## Calculated band gap and effective hole mass of crystals of three elements

The table lists the band gap and effective hole mass of 11 crystals of three elements, calculated with WC in Elk 10.4.9. A relaxation with PBEsol precedes these calculations and supplies the crystal structures.

```
crystal   structure  band gap (eV)  hole mass (mₑ)
BaLiBi        P-6m2           0.33            0.08
CaMg2Bi2      P-3m1           0.52            0.10
KZnSb         P-6m2           0.45            0.12
BaLiSb        P-6m2           0.59            0.15
CaMg2Sb2      P-3m1           0.71            0.21
AlBAs2        P-4m2           0.57            0.22
Mg3AsP         P3m1           1.04            0.23
NaTlI2       P4/mmm           1.82            0.57
AlB3N4        P-43m           3.49            0.66
ZrSiC2       P6_3mc           0.78            0.75
ScInN2        P-4m2           1.24            1.11
```

In general, the band gap rises with the effective hole mass, although not in every case. The tendency does not hold between ZrSiC2 and NaTlI2: the effective hole mass is 0.75 mₑ for ZrSiC2 and 0.57 mₑ for NaTlI2, but the band gap is 0.78 eV for ZrSiC2 and 1.82 eV for NaTlI2, so ZrSiC2 has the smaller band gap. The largest effective hole mass belongs to ScInN2 (1.11 mₑ), the smallest to BaLiBi (0.08 mₑ). Averaged over the 3 crystals that contain antimony, the effective hole mass is 0.16 mₑ, compared with 0.47 mₑ for the rest. Band gaps calculated with WC are usually smaller than measured ones.